Below are static permittivity, mean nearest-neighbour distance, refractive index and birefringence of 6 crystals that contain scandium, calculated with PBEsol using VASP 6.6.1.

```
crystal	structure	static relative permittivity	mean nearest-neighbour distance (Å)	long-wavelength refractive index	birefringence, extraordinary less ordinary index
ScInF6	R-3	6.67	2.0214	1.501	0.01
MgSc2O4	spinel	15.24	2.0483	2.007	0.00
ScGaO3	R3m	36.01	2.0251	2.198	-0.10
ScAl5N6	R3	9.97	1.9058	2.244	0.06
ScGaBi2O6	R-3	55.73	2.0831	2.524	-0.21
ScP	zinc blende	12.98	2.5430	2.907	0.00
```

- As a rule, the entries with a higher birefringence are those with a smaller mean nearest-neighbour distance.
- Compare ScP with ScGaO3. ScP has the higher birefringence, 0.00 against -0.10, and still its mean nearest-neighbour distance of 2.5430 Å is larger than the 2.0251 Å of ScGaO3.
- ScP and ScAl5N6 mark the two ends of the range in mean nearest-neighbour distance, with 2.5430 Å and 1.9058 Å.